**Calculated density and lattice parameter a of crystals of space group I4/mcm that contain sulfur**

Below are the density and lattice parameter a of 7 crystals of space group I4/mcm that contain sulfur. None of these numbers comes from experiment. They were all calculated in UPET at the PET-OMAD-S level.

```
crystal,density (g/cm³),a (Å)
ZnPbS2,6.90,7.1000
TlS,7.80,7.6975
GaS,4.24,7.3115
InS,5.08,7.6530
MgPbS2,5.80,7.1498
InTlS2,6.42,7.7304
GaTlS2,6.13,7.7041
```

Which crystal has the largest lattice parameter a? It is InTlS2, at 7.7304 Å. The smallest belongs to ZnPbS2, at 7.1000 Å. In this table, knowing the lattice parameter a of a crystal tells you little about its density. The two are not clearly linked. TlS and GaTlS2 have nearly equal lattice parameter a, 7.6975 Å and 7.7041 Å. Yet for TlS the density is 7.80 g/cm³, and for GaTlS2 it is 6.13 g/cm³. Now follow one group of the periodic table: GaS 7.3115 Å, InS 7.6530 Å, TlS 7.6975 Å. Only one element changes, moving down the group. The lattice parameter a rises at each step.